For 6 crystals of space group C2/m, the volume per atom and net spin moment per atom were computed at the HISS level with the unnamed code. The values are given in the table.

| crystal | volume per atom (Å³) | net moment per atom (μB) |
|---|---|---|
| MnRu5Sn6 | 19.48 | 0.6 |
| FeRu5Sn6 | 19.23 | 0.6 |
| Al2NiS4 | 16.61 | 0.0 |
| CoRu5Sn6 | 19.15 | 0.4 |
| BaSrCo4O6 | 13.85 | 0.3 |
| GdGaO3 | 12.71 | 1.4 |

No clear relation between the net spin moment per atom and the volume per atom was found in this table. Among these crystals, the volume per atom was largest for MnRu5Sn6, with 19.48 Å³, and smallest for GdGaO3, with 12.71 Å³.